# Table of band gaps for crystals with the half-Heusler structure

This table gives the band gaps of 8 crystals with the half-Heusler structure. The values are results of calculations with PBEsol in FLEUR MaX-R8.1. A prior relaxation with PBE provided the crystal structures. The column for mean atomic mass is taken from the formula alone, not from the calculations.

\begin{tabular}{lrr}
\hline
crystal & mean atomic mass (u) & band gap (eV) \\
\hline
YPdGe & 89.32 & 0.00 \\
ZrCoSb & 90.64 & 1.05 \\
ZrCoBi & 119.71 & 0.98 \\
ZrCoAs & 75.03 & 1.20 \\
CaHF & 20.03 & 4.50 \\
ZrCoP & 60.38 & 1.28 \\
MnNiSb & 78.46 & 0.00 \\
NaLiS & 20.66 & 2.95 \\
\hline
\end{tabular}

- A single element changes in the series ZrCoP 1.28 eV, ZrCoAs 1.20 eV, ZrCoSb 1.05 eV, ZrCoBi 0.98 eV, each time to the one below it. The band gap goes down each time.
- Crystals with a larger band gap tend to have a lower mean atomic mass. The rule is not strict.
- Compare ZrCoSb and MnNiSb. The band gap of ZrCoSb is larger, at 1.05 eV against 0.00 eV. Yet its mean atomic mass is higher: 90.64 u against 78.46 u.